This entry holds the minimum direct gaps of 19 crystals of three elements, as calculated with PBE in GPAW. These calculations start from structures relaxed earlier with PBEsol. The mean atomic mass is not a calculated result. It follows directly from the formula.

```json
[
  {"crystal": "LiClO4 (Cmcm)", "minimum direct gap (eV)": 6.149, "mean atomic mass (u)": 18},
  {"crystal": "Li2CO3 (C2/c)", "minimum direct gap (eV)": 5.225, "mean atomic mass (u)": 12},
  {"crystal": "ScAlO3 (R32)", "minimum direct gap (eV)": 4.584, "mean atomic mass (u)": 24},
  {"crystal": "AlTlF4 (C2/c)", "minimum direct gap (eV)": 4.442, "mean atomic mass (u)": 51},
  {"crystal": "TiGe2O6 (C222)", "minimum direct gap (eV)": 4.089, "mean atomic mass (u)": 32},
  {"crystal": "HfGeO4 (Pmn2_1)", "minimum direct gap (eV)": 4.033, "mean atomic mass (u)": 53},
  {"crystal": "SrZrO3 (Imma)", "minimum direct gap (eV)": 3.752, "mean atomic mass (u)": 45},
  {"crystal": "LiNbO3 (C2/c)", "minimum direct gap (eV)": 3.699, "mean atomic mass (u)": 30},
  {"crystal": "Y2Ti2O7 (Fd-3m)", "minimum direct gap (eV)": 2.904, "mean atomic mass (u)": 35},
  {"crystal": "Si3GeC4 (Cm)", "minimum direct gap (eV)": 2.795, "mean atomic mass (u)": 26},
  {"crystal": "Li7BiO6 (R3)", "minimum direct gap (eV)": 2.375, "mean atomic mass (u)": 25},
  {"crystal": "Si3PbO8 (C2)", "minimum direct gap (eV)": 1.989, "mean atomic mass (u)": 35},
  {"crystal": "TaSbO5 (Pm)", "minimum direct gap (eV)": 1.719, "mean atomic mass (u)": 55},
  {"crystal": "ZnGeN2 (P2_1/c)", "minimum direct gap (eV)": 1.698, "mean atomic mass (u)": 42},
  {"crystal": "WSnO5 (Pmn2_1)", "minimum direct gap (eV)": 1.157, "mean atomic mass (u)": 55},
  {"crystal": "LiSbTe2 (P-3m1)", "minimum direct gap (eV)": 0.788, "mean atomic mass (u)": 96},
  {"crystal": "SnSeS (Cm)", "minimum direct gap (eV)": 0.472, "mean atomic mass (u)": 77},
  {"crystal": "AlIn2As3 (I-4m2)", "minimum direct gap (eV)": 0.368, "mean atomic mass (u)": 80},
  {"crystal": "Sc2GeTe4 (I-4m2)", "minimum direct gap (eV)": 0.195, "mean atomic mass (u)": 96}
]
```

Crystals with a larger minimum direct gap tend to have a lower mean atomic mass, though not in every case. The tendency does not hold for AlTlF4 and Li7BiO6. Although AlTlF4 has the larger minimum direct gap, 4.442 eV compared with 2.375 eV, its mean atomic mass of 51 u is higher than the 25 u of Li7BiO6. The same kind of departure appears for HfGeO4 and Si3PbO8. Here HfGeO4 reaches a larger minimum direct gap, 4.033 eV as opposed to 1.989 eV, and still its mean atomic mass is higher, at 53 u compared with 35 u for Si3PbO8. LiClO4 has the largest minimum direct gap here, at 6.149 eV, and Sc2GeTe4 the smallest, at 0.195 eV.